### The ionisation energy, electron affinity and band gap of sheets that contain tin

The table lists the ionisation energy, electron affinity and band gap of 16 sheets that contain tin, calculated with r2SCAN in VASP. The structures used here come from an earlier relaxation with PBEsol.

| crystal | ionisation energy (eV) | electron affinity (eV) | band gap (eV) |
|---|---|---|---|
| ZrSnS4 | 6.85 | 6.24 | 0.607 |
| GeSnSe4 | 6.00 | 5.52 | 0.479 |
| HfSnS4 | 6.86 | 6.18 | 0.676 |
| HfMoSnS6 | 5.84 | 5.57 | 0.276 |
| TiSnS4 | 6.64 | 6.31 | 0.325 |
| NiSnBr4 | 5.91 | 4.96 | 0.946 |
| HfSn3Se3S5 | 6.49 | 5.75 | 0.742 |
| ZrTiSnS6 | 6.64 | 5.61 | 1.028 |
| GeSn3TeSe4S3 | 6.05 | 5.48 | 0.575 |
| Zr3SnS8 | 6.81 | 6.41 | 0.397 |
| SnBr2 | 6.57 | 4.06 | 2.505 |
| HfSn3Se8 | 6.30 | 5.72 | 0.572 |
| SnSe | 4.26 | 3.24 | 1.018 |
| GeSnS4 | 6.76 | 5.48 | 1.278 |
| Hf3SnS8 | 6.79 | 6.29 | 0.494 |
| PtSnS4 | 6.37 | 4.88 | 1.487 |

- There is a general trend in the table. When the electron affinity is larger, the ionisation energy is in most cases higher as well.
- Not every pair follows the tendency. HfMoSnS6 has the larger electron affinity (5.57 eV, compared with 4.06 eV for SnBr2), yet its ionisation energy is lower (5.84 eV, compared with 6.57 eV).
- The ionisation energy ranges from 4.26 eV for SnSe to 6.86 eV for HfSnS4.